Computed ionisation energy, electron affinity and band gap for a set of films with (10-10) faces

Here the calculated ionisation energy, electron affinity and band gap are shown for 8 films with (10-10) faces. The values come from PBEsol calculations carried out in Quantum ESPRESSO.

```
crystal	crystal structure	film	ionisation energy (eV)	electron affinity (eV)	band gap (eV)
Ge(10-10)	P6_3/mmc	13.9 Å, H-capped	4.197	3.8	0.417
AlSb(10-10)	wurtzite	7.5 Å	4.936	3.9	1.028
Cd3TeSe2(10-10)	P6_3mc	7.6 Å	5.331	4.3	1.056
SrNiO3(10-10)	P6_3mc	18.5 Å	4.174	3.1	1.093
Ga5InAs6(10-10)	P31m	12.1 Å	5.079	4.0	1.117
ScAl2GaO6(10-10)	P-3m1	10.9 Å	6.099	3.7	2.425
CsCdBr3(10-10)	P6_3/mmc	19.8 Å	5.747	2.8	2.930
MgO(10-10)	wurtzite	5.7 Å	5.620	2.6	2.984
```

Looking at the ionisation energy column, ScAl2GaO6(10-10) comes out on top with 6.099 eV and SrNiO3(10-10) at the bottom with 4.174 eV. In this table, a larger band gap mostly goes along with a higher ionisation energy. This does not hold for SrNiO3(10-10) and AlSb(10-10). Although SrNiO3(10-10) has the larger band gap of the two (1.093 eV against 1.028 eV), its ionisation energy is lower, at 4.174 eV against 4.936 eV. A further exception concerns MgO(10-10) and ScAl2GaO6(10-10). MgO(10-10) has the larger band gap of the two (2.984 eV against 2.425 eV), yet its ionisation energy of 5.620 eV is lower than the 6.099 eV of ScAl2GaO6(10-10).